The table lists the mean nearest-neighbour distance and surface energy of 6 films with (001) faces that contain silicon, calculated with LDA in SIESTA.

<table>
<tr><th>crystal</th><th>crystal structure</th><th>film</th><th>mean nearest-neighbour distance (Å)</th><th>surface energy (J/m²)</th></tr>
<tr><td>SiO2(001)</td><td>rutile</td><td>4.0 Å</td><td>1.65</td><td>3.733</td></tr>
<tr><td>Co2SiGe(001)</td><td>P2_1</td><td>9.0 Å</td><td>2.26</td><td>2.458</td></tr>
<tr><td>TiSi2(001)</td><td>Fddd</td><td>10.7 Å</td><td>2.50</td><td>2.313</td></tr>
<tr><td>PdSi(001)</td><td>P4/nmm</td><td>15.1 Å</td><td>2.43</td><td>1.466</td></tr>
<tr><td>NiSi(001)</td><td>P2_13</td><td>6.8 Å</td><td>2.28</td><td>1.362</td></tr>
<tr><td>BaSi(001)</td><td>Cmcm</td><td>10.2 Å</td><td>2.86</td><td>0.785</td></tr>
</table>

In the table, BaSi(001) has the largest mean nearest-neighbour distance, at 2.86 Å, and SiO2(001) has the smallest mean nearest-neighbour distance, at 1.65 Å. A higher surface energy generally goes with a smaller mean nearest-neighbour distance. Compare TiSi2(001) with NiSi(001): the surface energy is 2.313 J/m² and 1.362 J/m², so TiSi2(001) has the higher surface energy. The mean nearest-neighbour distance of TiSi2(001) (2.50 Å) is nevertheless larger than that of NiSi(001) (2.28 Å).